Crystals of three elements: maximum zone-centre phonon frequency without LO shift, mean nearest-neighbour distance and minimum optical phonon frequency

The table lists the maximum zone-centre phonon frequency without LO shift, mean nearest-neighbour distance and minimum optical phonon frequency of 11 crystals of three elements, all calculated with PBE in GPAW.

| crystal | structure | max. phonon at Γ, no LO shift (cm⁻¹) | mean nearest-neighbour distance (Å) | min. optical phonon at Γ (cm⁻¹) |
|---|---|---|---|---|
| SiGe2C | Pmm2 | 738 | 2.084 | 128.50 |
| CdSiN2 | P3m1 | 1040 | 1.847 | 117.42 |
| LiMgSn | P6_3/mmc | 277 | 2.952 | −41.12 |
| Na4BrN | P-6m2 | 288 | 2.649 | −138.40 |
| FeNiSi2 | P2_1 | 449 | 2.320 | 164.69 |
| GeSnS2 | R-3m | 226 | 2.785 | −90.72 |
| Cs2BrF | R-3m | 141 | 3.273 | 40.66 |
| Pb2SbBr | P3m1 | 116 | 3.121 | 40.77 |
| ScAlN2 | P4/mmm | 619 | 2.163 | 169.85 |
| AlGa2As3 | I-4m2 | 363 | 2.490 | 71.97 |
| InAuTe2 | R3m | 165 | 2.784 | 25.17 |

Of all entries, Cs2BrF shows the largest mean nearest-neighbour distance (3.273 Å), while CdSiN2 shows the smallest (1.847 Å). The mean nearest-neighbour distance and the maximum zone-centre phonon frequency without LO shift mostly move in opposite directions in this table. LiMgSn and InAuTe2 run against this trend: LiMgSn has the larger mean nearest-neighbour distance (2.952 Å against 2.784 Å), yet its maximum zone-centre phonon frequency without LO shift is higher, 277 cm⁻¹ against 165 cm⁻¹. The table lists imaginary phonon frequencies as negative numbers. Any negative entry therefore marks a structure that is not stable in the form given.